Using HSE06 calculations run in the unnamed plane-wave code, the elastic constant C11 and longitudinal speed of sound were determined for 10 crystals that contain tellurium. The results are shown below. The mean atomic mass given in the table is not a calculated result but follows directly from the chemical formula.

```
crystal             C11 (GPa)  longitudinal speed of sound (km/s)  mean atomic mass (u)
Al2CdTe4 (P-42m)           51                               3.373                  96.7
Al2HgTe4 (P-42m)           51                               3.194                 109.3
MgTe (R3m)                 56                               3.827                  76.0
ZnAl2Te4 (P-42m)           57                               3.694                  90.0
CdTe (R3m)                 60                               3.231                 120.0
MgCdTe2 (P-4m2)            61                               3.476                  98.0
BeCu3Te4 (P-43m)           70                               3.479                  88.8
ZnTe (R3m)                 82                               3.790                  96.5
MgTe (rock salt)           97                               4.441                  76.0
Al3CuP2Te2 (P-4m2)        128                               5.383                  57.7
```

In these crystals, a higher elastic constant C11 generally goes along with a higher longitudinal speed of sound. The trend does not hold for every pair. For MgCdTe2 the elastic constant C11 is 61 GPa, higher than the 56 GPa of MgTe (R3m), but the longitudinal speed of sound of MgCdTe2 is 3.476 km/s, which is lower than the 3.827 km/s found for MgTe (R3m).